Table of crystals of two elements with their formation energy and density

The following table collects calculated formation energy and density for 10 crystals of two elements. We obtain them with rSCAN in VASP 6.6.1. The calculations do not produce the mean atomic mass. It follows from the formula.

| crystal | structure | formation energy (eV/atom) | density (g/cm³) | mean atomic mass (u) |
|---|---|---|---|---|
| SiC | zinc blende | -0.3559 | 3.24 | 20.05 |
| ZrB12 | Fm-3m | -0.2376 | 3.65 | 17.00 |
| SiGe | Imm2 | 0.0199 | 3.90 | 50.36 |
| BaS | rock salt | -2.4092 | 4.21 | 84.70 |
| SiO2 | rutile | -2.9359 | 4.28 | 20.03 |
| CdSe2 | Pa-3 | -0.4500 | 6.01 | 90.12 |
| CaPb2 | P6_3/mmc | -0.3709 | 7.76 | 151.49 |
| NiCu | CsCl type | 0.1105 | 9.32 | 61.12 |
| V3Re | P4/mmm | -0.2965 | 10.46 | 84.76 |
| GaPt2 | P-62m | -0.5033 | 17.06 | 153.29 |

As a rule, the mean atomic mass is higher where the density is higher. Compare SiO2 with SiGe: the density is 4.28 g/cm³ for SiO2 and 3.90 g/cm³ for SiGe, while the mean atomic mass is 20.03 u and 50.36 u. So the crystal with the higher density here has the lower mean atomic mass.

SiGe has heavier atoms than SiO2, yet it has the lower density. The reason lies in the volume per atom, which is 21.4 Å³ for SiGe and 7.8 Å³ for SiO2. Compare NiCu with CdSe2 as well. Here the higher density belongs to NiCu (9.32 g/cm³, while CdSe2 has 6.01 g/cm³), and still NiCu shows a lower mean atomic mass, namely 61.12 u against 90.12 u. Each atom in CdSe2 occupies 24.9 Å³, compared with 10.9 Å³ in NiCu. This larger volume per atom outweighs the heavier atoms of CdSe2 and makes it the less dense crystal. Crystals that contain silicon, 3 in this table, reach a mean density of 3.81 g/cm³, while the others average 8.35 g/cm³.